The table below lists the calculated maximum atomic spin moment and gap between filled and empty levels of 7 point defects in crystals that contain scandium. All values were obtained with r2SCAN in VASP.

```
crystal    crystal structure                            defect  max. spin moment of an atom (μB)  gap between filled and empty levels (eV)
ScVO4                 I4_1/a                            25% Pb                              0.20                                     0.000
ScNbO4                  P2/c        Sn-doped, cell of 48 atoms                              0.24                                     0.000
MgSc2GeO6             P2_1/c         F-doped, cell of 40 atoms                              0.30                                     0.895
Y6ScAlN8                C2/m                           12.5% C                              0.32                                     0.170
Sc2AlGaO6                 Cm        Cl-doped, cell of 40 atoms                              0.34                                     0.351
ScAl2N3                   Cm  F interstitial, cell of 37 atoms                              0.45                                     0.756
ScTaO4                  P2/c      Sc vacancy, cell of 23 atoms                              0.72                                     0.000
```

The maximum atomic spin moment does not follow the gap between filled and empty levels in any evident way across this set.